# Computed band gaps for a set of crystals of space group P6_3/mmc

Listed below are 11 crystals of space group P6_3/mmc with their band gaps, as obtained from HSEsol calculations in the unnamed code. The crystal structures used here had been relaxed beforehand with PBEsol. No calculation is required for the mean atomic mass, which is fixed by the formula.

<table>
<tr><th>crystal</th><th>band gap (eV)</th><th>mean atomic mass (u)</th></tr>
<tr><td>Nb4CoS8</td><td>0.00</td><td>52.85</td></tr>
<tr><td>Nb4VS8</td><td>0.00</td><td>52.23</td></tr>
<tr><td>HgTe</td><td>0.00</td><td>164.09</td></tr>
<tr><td>Nb4MnS8</td><td>0.00</td><td>52.54</td></tr>
<tr><td>HgS</td><td>0.33</td><td>116.33</td></tr>
<tr><td>Si</td><td>0.87</td><td>28.09</td></tr>
<tr><td>GaCuO2</td><td>2.39</td><td>41.32</td></tr>
<tr><td>BaTiO3</td><td>3.28</td><td>46.64</td></tr>
<tr><td>BaSnO3</td><td>3.52</td><td>60.81</td></tr>
<tr><td>CuScO2</td><td>3.63</td><td>35.12</td></tr>
<tr><td>BaZrO3</td><td>4.62</td><td>55.31</td></tr>
</table>

The 5 crystals that contain oxygen have a mean band gap of 3.49 eV, the remaining ones a mean of 0.20 eV. The mean atomic mass and the band gap appear to be unrelated for the crystals listed here.